Using SevenNet, the surface energy and mean nearest-neighbour distance of 13 films that contain phosphorus were calculated with SevenNet-0. The results are tabulated below.

```
crystal           crystal structure    film  surface energy (J/m²)  mean nearest-neighbour distance (Å)
Ba3ZnP2S(110)                P4/mmm   9.9 Å                   0.27                               2.7630
Nb2AsP(010)                    Imm2   6.8 Å                   1.91                               2.5535
Al2AsP(010)                      Cm   7.9 Å                   0.69                               2.3635
GaInP2(11-20)                  R-3m   7.5 Å                   0.48                               2.4674
GaIn2AsP2(11-20)               P3m1   8.2 Å                   0.47                               2.4786
AlB2SbP2(11-20)                P3m1   7.2 Å                   0.49                               2.0625
Al3AsP2(100)                   Imm2   3.9 Å                   0.60                               2.3345
NaSrP(10-10)                  P-62m   6.7 Å                   0.58                               2.8909
Al4SbAs2P(010)                   Cm  10.2 Å                   0.56                               2.4223
Pd3P(010)                      Pnma   7.4 Å                   0.96                               2.3142
AlIn4Sb2P3(010)                  Cm   8.5 Å                   0.40                               2.5569
Ga2AsP(11-20)                   R3m   5.9 Å                   0.63                               2.3770
FeP4(001)                      C2/c   8.2 Å                   0.34                               2.1635
```

NaSrP(10-10) shows the largest mean nearest-neighbour distance of the table and AlB2SbP2(11-20) the smallest. Across the table, the surface energy shows no clear dependence on the mean nearest-neighbour distance. Values of surface energy of 1.91 J/m² for Nb2AsP(010) and 0.40 J/m² for AlIn4Sb2P3(010) are found, despite nearly equal values of mean nearest-neighbour distance of 2.5535 Å and 2.5569 Å.